The values in the table below are the Young's modulus, mean nearest-neighbour distance and bulk modulus of 9 crystals that contain barium, calculated with PET-OMAD-S using UPET 0.3.1.

\begin{tabular}{lrrr}
\hline
crystal & Young's modulus (GPa) & mean nearest-neighbour distance (Å) & bulk modulus (GPa) \\
\hline
BaSr3F8 (Pm-3m) & 80.3 & 2.5224 & 67 \\
Ba2NbAlO6 (Fm-3m) & 241.6 & 2.1394 & 164 \\
Ba2ScVN4 (P4mm) & 108.3 & 2.1352 & 103 \\
BaSr2Al3Si3H3 (R3) & 92.0 & 2.1240 & 51 \\
BaO (P6\_3/mmc) & 44.2 & 2.5966 & 59 \\
BaSrAl8 (P4/mmm) & 53.1 & 2.8051 & 51 \\
BaSrHgP2 (P3m1) & 55.8 & 2.8808 & 43 \\
BaIn2 (P4/nmm) & 32.4 & 3.2333 & 27 \\
Ba2HgH6 (I4/mmm) & 51.8 & 2.2292 & 34 \\
\hline
\end{tabular}

- The Young's modulus and the mean nearest-neighbour distance broadly run against each other here, so that a higher Young's modulus usually comes with a smaller mean nearest-neighbour distance.
- Not every pair fits, though. Ba2NbAlO6 has a Young's modulus of 241.6 GPa and BaSr2Al3Si3H3 one of 92.0 GPa, so Ba2NbAlO6 is the one with the higher Young's modulus, and still its mean nearest-neighbour distance of 2.1394 Å is larger than the 2.1240 Å of BaSr2Al3Si3H3.
- I also found BaSrHgP2 and BaO running the other way. The Young's modulus of BaSrHgP2 is higher than that of BaO, 55.8 GPa versus 44.2 GPa, and yet the mean nearest-neighbour distance of BaSrHgP2 is larger, at 2.8808 Å versus 2.5966 Å.

These calculations do not settle whether each of these crystals can be made, and some of them exist only on paper.